Here I have collected net spin moment per atom and surface energy for 9 films with (001) faces. All values were calculated with PBE, using Quantum ESPRESSO 7.5.

| crystal | crystal structure | film | net moment per atom (μB) | surface energy (J/m²) |
|---|---|---|---|---|
| Ba2RuO4(001) | I4/mmm | 13.6 Å | 0.24 | 0.4 |
| CoTe2(001) | Pnnm | 9.8 Å | 0.03 | 0.5 |
| VMnO4(001) | P2_1/c | 4.9 Å | 0.67 | 0.6 |
| Li2CrO3(001) | C2/c | 4.7 Å | 0.33 | 0.9 |
| AlCo2Cu2(001) | I4/mmm | 7.3 Å | 0.32 | 1.6 |
| Fe2NiPt3(001) | P2/m | 13.2 Å | 1.34 | 1.8 |
| MnP(001) | Pnma | 11.7 Å | 0.85 | 2.0 |
| Fe2Co3(001) | I4/mmm | 21.2 Å | 2.15 | 2.4 |
| Co4Ir(001) | C2/m | 16.1 Å | 1.51 | 2.6 |

Of all entries, Fe2Co3(001) shows the largest net spin moment per atom (2.15 μB) and CoTe2(001) the smallest (0.03 μB). There is a tendency for surface energy and net spin moment per atom to go up together, with some exceptions. AlCo2Cu2(001) and VMnO4(001) go against this tendency. AlCo2Cu2(001) has the higher surface energy (1.6 J/m² against 0.6 J/m²), yet its net spin moment per atom is smaller (0.32 μB against 0.67 μB). The mean net spin moment per atom is 0.41 μB for the 3 crystals that contain oxygen and 1.03 μB for the rest.